This memo reports maximum shift of a host atom, maximum gap near the Fermi level and defect formation energy for 14 point defects in crystals that contain cadmium. All values come from r2SCAN calculations in the unnamed plane-wave code.

```json
[
  {"crystal": "Cr2CdS4", "crystal structure": "spinel", "defect": "Cr-on-Cd antisite, cell of 28 atoms", "max. shift of a host atom (Å)": 0.135, "max. gap near the Fermi level (eV)": 0.5, "defect formation energy (eV)": 0.371},
  {"crystal": "Cd3Cu2Sn3O8", "crystal structure": "C2", "defect": "Cd-on-Sn antisite (site 1 of 2), cell of 32 atoms", "max. shift of a host atom (Å)": 0.488, "max. gap near the Fermi level (eV)": 0.7, "defect formation energy (eV)": 1.148},
  {"crystal": "MgZn3Cd2O6", "crystal structure": "Cm", "defect": "Cd-on-Zn antisite (site 1 of 3), cell of 36 atoms", "max. shift of a host atom (Å)": 0.199, "max. gap near the Fermi level (eV)": 0.9, "defect formation energy (eV)": 1.102},
  {"crystal": "MgZnCdTe3", "crystal structure": "P3m1", "defect": "Cd-on-Te antisite (next to 3 Mg and 1 Zn), cell of 24 atoms", "max. shift of a host atom (Å)": 0.132, "max. gap near the Fermi level (eV)": 1.0, "defect formation energy (eV)": 4.441},
  {"crystal": "BaSrCd4P4", "crystal structure": "C2/m", "defect": "Ba interstitial, cell of 31 atoms", "max. shift of a host atom (Å)": 3.625, "max. gap near the Fermi level (eV)": 1.1, "defect formation energy (eV)": 1.421},
  {"crystal": "Cd5HgSeS5", "crystal structure": "P31m", "defect": "H interstitial, cell of 37 atoms", "max. shift of a host atom (Å)": 0.506, "max. gap near the Fermi level (eV)": 1.1, "defect formation energy (eV)": 1.402},
  {"crystal": "ZnCd2Se2S", "crystal structure": "I-4m2", "defect": "S interstitial, cell of 31 atoms", "max. shift of a host atom (Å)": 1.183, "max. gap near the Fermi level (eV)": 1.2, "defect formation energy (eV)": 1.344},
  {"crystal": "Cd6TeSe2S3", "crystal structure": "Cm", "defect": "Se vacancy (site 1 of 2), cell of 35 atoms", "max. shift of a host atom (Å)": 0.690, "max. gap near the Fermi level (eV)": 1.4, "defect formation energy (eV)": 2.677},
  {"crystal": "Zn4Cd2Te3S3", "crystal structure": "Cm", "defect": "Te vacancy (site 1 of 3), cell of 35 atoms", "max. shift of a host atom (Å)": 1.183, "max. gap near the Fermi level (eV)": 1.5, "defect formation energy (eV)": 2.773},
  {"crystal": "Cd6Se5S", "crystal structure": "R3", "defect": "Se vacancy (site 2 of 3), cell of 23 atoms", "max. shift of a host atom (Å)": 0.753, "max. gap near the Fermi level (eV)": 1.5, "defect formation energy (eV)": 3.127},
  {"crystal": "Zn2CdTe2S", "crystal structure": "Cm", "defect": "Te vacancy (next to 2 Cd and 2 Zn), cell of 35 atoms", "max. shift of a host atom (Å)": 0.790, "max. gap near the Fermi level (eV)": 1.5, "defect formation energy (eV)": 2.350},
  {"crystal": "MgCdSe2", "crystal structure": "R3m", "defect": "Se-on-Mg antisite, cell of 28 atoms", "max. shift of a host atom (Å)": 0.177, "max. gap near the Fermi level (eV)": 1.6, "defect formation energy (eV)": 4.587},
  {"crystal": "Zn5CdTeSe5", "crystal structure": "Cm", "defect": "Zn vacancy (site 3 of 5), cell of 35 atoms", "max. shift of a host atom (Å)": 0.199, "max. gap near the Fermi level (eV)": 1.6, "defect formation energy (eV)": 3.496},
  {"crystal": "ZnCd3S4", "crystal structure": "P-43m", "defect": "S vacancy, cell of 31 atoms", "max. shift of a host atom (Å)": 0.573, "max. gap near the Fermi level (eV)": 2.2, "defect formation energy (eV)": 2.852}
]
```

- The S vacancy in ZnCd3S4 has the largest maximum gap near the Fermi level in the table, at 2.2 eV, and the Cr-on-Cd antisite in Cr2CdS4 the smallest, at 0.5 eV.
- The maximum gap near the Fermi level and the defect formation energy mostly increase together across the table.
- The trend fails for the Te vacancy in Zn2CdTe2S against the Cd-on-Te antisite in MgZnCdTe3: the Te vacancy in Zn2CdTe2S leads in maximum gap near the Fermi level (1.5 eV against 1.0 eV), but its defect formation energy is lower (2.350 eV against 4.441 eV).

We treat the defects as neutral and take their energies for atoms exchanged with the pure elements.